The table below lists the lattice parameters a of 6 crystals of space group I-42m that contain sulfur, which I calculated with PBEsol+D3 in SIESTA 5.4.2. I have included the mean atomic mass, but it was not calculated in the same sense as the other columns. It comes from the formula alone.

```
crystal	mean atomic mass (u)	a (Å)
CdAg2SnS4	71.89	5.668
CdAu2SnS4	94.16	5.725
CdCu2SnS4	60.81	5.525
KAg2PS4	51.76	6.593
Cu2HgSiS4	60.50	5.408
Li2CdSnS4	46.66	5.620
```

If we sort the table by lattice parameter a, Cu2HgSiS4 comes at one end with 5.408 Å and KAg2PS4 at the other with 6.593 Å. Here mean atomic mass and lattice parameter a do not follow each other in any obvious way. Going down the group in the series CdCu2SnS4 5.525 Å, CdAg2SnS4 5.668 Å, CdAu2SnS4 5.725 Å, the lattice parameter a rises at every step.